In the following table, 10 crystals of space group Fm-3m are compared by their density and volume per atom. These values come from calculations with PBE in the unnamed plane-wave code. The mean atomic mass in the table is not a result of the calculations. It follows directly from the formula of each crystal.

```
crystal,density (g/cm³),volume per atom (Å³),mean atomic mass (u)
TiTa7,14.68,18.6,164
Sc3Cu,4.01,20.5,50
Ge3P4,3.14,25.8,49
MnSn3,7.81,21.8,103
Hf8H,13.08,20.2,159
Rb2AlAuBr6,4.58,31.7,87
BeS3,3.10,14.1,26
LiGe6As8,4.05,28.5,69
Ag,8.28,21.6,108
Mn3Si,7.41,10.8,48
```

The density ranges from 3.10 g/cm³ for BeS3 up to 14.68 g/cm³ for TiTa7. On the whole, the mean atomic mass tends to be higher where the density is higher. Mn3Si and Sc3Cu go against this tendency. Mn3Si has the higher density of the two (7.41 g/cm³ against 4.01 g/cm³), but its mean atomic mass (48 u) is lower than that of Sc3Cu (50 u). It may seem surprising that Sc3Cu is less dense than Mn3Si while having the heavier atoms. The explanation is the volume per atom, which is 20.5 Å³ for Sc3Cu and 10.8 Å³ for Mn3Si. Density is the mean atomic mass divided by this volume, and the larger volume outweighs the higher mass.